For 13 point defects in crystals that contain sulfur, the maximum shift of a host atom and outward shift of the neighbours were calculated with PBE+D3(BJ) using GPAW 26.7.0. The results are tabulated below.

```
crystal,crystal structure,defect,max. shift of a host atom (Å),mean outward shift of neighbours (Å)
Ga4Se3S,P3m1,"Se vacancy (site 1 of 3), cell of 31 atoms",0.22,-0.22
TaNbTe2S2,P-6m2,"Te vacancy, cell of 23 atoms",0.24,-0.19
GaInS2,R3m,"Ga-on-In antisite, cell of 28 atoms",0.15,-0.15
Ti2SeS3,P3m1,"S-on-Se antisite, cell of 24 atoms",0.11,-0.04
Mo2Se3S,P3m1,"Mo vacancy (next to 3 S and 3 Se), cell of 23 atoms",0.11,-0.03
WMo3S8,Pmm2,"S vacancy (site 2 of 4), cell of 23 atoms",0.04,-0.03
TaWS4,P-6m2,"W vacancy, cell of 23 atoms",0.08,0.04
VWMo2S8,Pmm2,"S-on-Mo antisite (site 2 of 2), cell of 24 atoms",0.09,0.05
GaIn3Se3S,P3m1,"Ga-on-S antisite, cell of 32 atoms",0.13,0.06
ZrMo3S8,Pmm2,"Mo vacancy (site 2 of 3), cell of 23 atoms",0.11,0.07
W2SeS3,P3m1,"Se-on-W antisite (next to 6 S), cell of 24 atoms",0.12,0.07
Mo2TeS3,P3m1,"S-on-Mo antisite (next to 3 S and 3 Te), cell of 24 atoms",0.12,0.08
WMoSe3S,P3m1,"S-on-Mo antisite, cell of 24 atoms",0.13,0.09
```

Of the crystals in the table, the S-on-Mo antisite in WMoSe3S had the largest outward shift of the neighbours (0.09 Å) and the Se vacancy in Ga4Se3S the smallest outward shift of the neighbours (−0.22 Å). In this table, knowing the maximum shift of a host atom of a crystal said little about its outward shift of the neighbours.